The table lists the density and volume per atom of 15 crystals of three elements, calculated with PET-MAD-S 1.6 in UPET. The mean atomic mass is not a calculated result. It follows directly from the chemical formula.

| crystal | structure | mean atomic mass (u) | density (g/cm³) | volume per atom (Å³) |
|---|---|---|---|---|
| Na2SO4 | Fddd | 20 | 2.713 | 12.42 |
| ScGaN2 | P4/mmm | 36 | 5.636 | 10.51 |
| CoNi3Si4 | Pm | 43 | 6.112 | 11.80 |
| BaTiO3 | R-3 | 47 | 5.407 | 14.32 |
| LaAlSi2 | P-3m1 | 56 | 4.229 | 21.80 |
| LaRhO3 | Pnma | 58 | 7.673 | 12.54 |
| LiCdAs | half-Heusler | 65 | 5.240 | 20.52 |
| CuAgSi | P6_3/mmc | 67 | 7.622 | 14.49 |
| TaNb6P7 | P-6m2 | 68 | 7.111 | 15.93 |
| In2SbN | R3m | 91 | 6.363 | 23.84 |
| Ge2Sb2Te5 | Cm | 114 | 5.944 | 31.87 |
| ZnSn3Te4 | Pm-3m | 116 | 6.391 | 30.27 |
| TaWMo4 | Cmmm | 125 | 12.844 | 16.13 |
| Cd4HgTe5 | I-4 | 129 | 6.067 | 35.26 |
| Hg2AsI | R3m | 151 | 7.301 | 34.29 |

In most of the table, where the mean atomic mass is higher, the volume per atom is larger as well. The tendency does not hold for CuAgSi and LaAlSi2. The mean atomic mass of CuAgSi, 67 u, is higher than that of LaAlSi2, 56 u, but its volume per atom, 14.49 Å³, is smaller than the 21.80 Å³ of LaAlSi2. Of the crystals in the table, 3 contain tellurium. Their mean volume per atom is 32.47 Å³, against 17.38 Å³ for the remaining crystals. Cd4HgTe5 has the largest volume per atom in the table (35.26 Å³). The smallest volume per atom is found for ScGaN2 (10.51 Å³).